**Results for crystals of space group R3: elastic constant C11, maximum zone-centre phonon frequency without LO shift and shear modulus**

The table lists the elastic constant C11, maximum zone-centre phonon frequency without LO shift and shear modulus of 8 crystals of space group R3, which I calculated with SevenNet-l3i5 in SevenNet 0.13.0.

```
crystal     C11 (GPa)  max. phonon at Γ, no LO shift (cm⁻¹)  shear modulus (GPa)
Pt4Bi7Sb          104                                   148                 14.2
Ge3Sn3As8          38                                   217                  6.3
Hg6Se5S            59                                   221                 11.8
Li2TaNbSe6         55                                   269                 11.3
Co3PtSi3Ge        271                                   378                 45.5
Co3RuSi3Ge        273                                   399                 69.0
AlB6Sb7           141                                   524                 47.2
MgCdGeSnO6        272                                   626                 60.0
```

The highest shear modulus I found is that of Co3RuSi3Ge (69.0 GPa). The lowest shear modulus is that of Ge3Sn3As8 (6.3 GPa). Most crystals with a higher shear modulus also have a higher elastic constant C11. One exception is AlB6Sb7: its shear modulus is higher than that of Co3PtSi3Ge (47.2 GPa against 45.5 GPa), yet its elastic constant C11 is lower (141 GPa against 271 GPa). The mean shear modulus is 45.2 GPa for the 4 crystals that contain germanium and 21.1 GPa for the remaining ones.